## Calculated maximum atomic spin moments for crystals that contain germanium

Calculated quantities: maximum atomic spin moments. Set: 12 crystals that contain germanium. Method: PBEsol. Program: GPAW. Mean atomic mass is listed for reference. It is determined by the formula and not by the calculations.

| crystal | max. spin moment of an atom (μB) | mean atomic mass (u) |
|---|---|---|
| Mn2Cu2GeSb (Pmm2) | 2.91 | 72 |
| FeCu6GeS8 (F-43m) | 2.49 | 48 |
| Na2CoGeO4 (Pmn2_1) | 2.42 | 30 |
| Co2Pt2GePb (P-6m2) | 1.42 | 131 |
| Fe4SiGe3 (R3) | 1.07 | 59 |
| CoMoGe (P-62m) | 0.74 | 76 |
| VCo6Si3Ge3 (P6mm) | 0.53 | 54 |
| CoRuSiGe (Pmn2_1) | 0.45 | 65 |
| CeLuMgGe2 (Cmmm) | 0.42 | 97 |
| Ta3Co3SiGe2 (P-62m) | 0.33 | 99 |
| Co8Si3Ge (Pm) | 0.32 | 52 |
| TiNi6Si3Ge3 (P-6m2) | 0.20 | 54 |

No clear relation between maximum atomic spin moment and mean atomic mass is seen in this table. The 6 crystals that contain silicon have a mean maximum atomic spin moment of 0.48 μB. The others have a mean of 1.73 μB. Maximum atomic spin moment ranges from 0.20 μB for TiNi6Si3Ge3 to 2.91 μB for Mn2Cu2GeSb.